Calculations with LDA in SIESTA 5.4.2 provide the minimum direct gap, mean nearest-neighbour distance and lattice parameter b of 6 crystals of space group P2/m that contain sulfur, which are given in the table below.

| crystal | minimum direct gap (eV) | mean nearest-neighbour distance (Å) | b (Å) |
|---|---|---|---|
| ZrHfS4 | 0.6 | 2.5152 | 3.58 |
| PtSnSe2S2 | 0.5 | 2.4714 | 3.73 |
| Al4Se3S3 | 0.5 | 2.3964 | 3.55 |
| HfPtSe2S2 | 0.5 | 2.4748 | 3.63 |
| Pb8Se5S3 | 0.2 | 2.9949 | 4.25 |
| ZrPtSe2S2 | 0.5 | 2.4844 | 3.66 |

The lattice parameter b ranges from 3.55 Å for Al4Se3S3 to 4.25 Å for Pb8Se5S3. As the lattice parameter b increases, the minimum direct gap mostly decreases. Not every pair follows this pattern. For ZrHfS4 the lattice parameter b is 3.58 Å and for Al4Se3S3 it is 3.55 Å, so ZrHfS4 has the larger lattice parameter b, yet the minimum direct gap of ZrHfS4, 0.6 eV, is larger than the 0.5 eV of Al4Se3S3.